Listed below are 8 single layers with their band gap and net spin moment per atom. All values were calculated with HSE06 in the unnamed plane-wave code. Structural relaxation had been carried out beforehand with PBE.

```
crystal     band gap (eV)  net moment per atom (μB)
CrPtSe4               0.0                       0.5
MnBr2                 4.2                       1.7
MnZnCl4               4.6                       0.8
CrSe2                 0.0                       0.8
MgMnZn2Cl8            4.9                       0.4
MnFeP2Te6             0.0                       0.5
Ti2Br3Cl3             2.6                       0.2
CrClO                 3.4                       1.0
```

The largest net spin moment per atom in the table is found for MnBr2 (1.7 μB), and the smallest for Ti2Br3Cl3 (0.2 μB). Within this table, the net spin moment per atom gives no clear indication of the band gap.